### Calculated density, volume per atom and Poisson's ratio of crystals of three elements

The data cover 13 crystals of three elements. Their density, volume per atom and Poisson's ratio were computed in SevenNet 0.13.0 at the SevenNet-l3i5 level.

```
crystal,structure,density (g/cm³),volume per atom (Å³),Poisson's ratio
FeRu2Bi,Heusler,12.118,16.0,0.4859
Ta2Al3Ir,P6_3/mmc,11.285,15.6,0.3574
CuAgSn3,P3m1,7.472,23.4,0.4341
Cs4TlF5,C2/m,5.023,27.5,0.2858
Sc6AlN7,C2/m,4.205,11.1,0.2257
Hf2ZnO5,Cmcm,7.639,13.7,0.3406
Sr2AsF,P4/mmm,4.212,26.5,0.2793
Au3AsSe3,R3c,8.664,24.7,0.3355
YGaO3,R3c,5.826,11.8,0.2960
Ti7CrN8,P-3m1,5.401,9.6,0.2796
SnSiO4,P2,3.677,15.9,0.1998
TiMo2C3,P-6m2,7.313,10.4,0.3334
CoNiRu,I4mm,10.315,11.7,0.3315
```

FeRu2Bi has the highest Poisson's ratio, with 0.4859. SnSiO4 has the lowest, with 0.1998. A higher Poisson's ratio tends to go with a higher density. The rule does not hold for every pair. CuAgSn3 and CoNiRu go against this tendency. CuAgSn3 has the higher Poisson's ratio of the two (0.4341 against 0.3315). Yet its density is lower (7.472 g/cm³ against 10.315 g/cm³).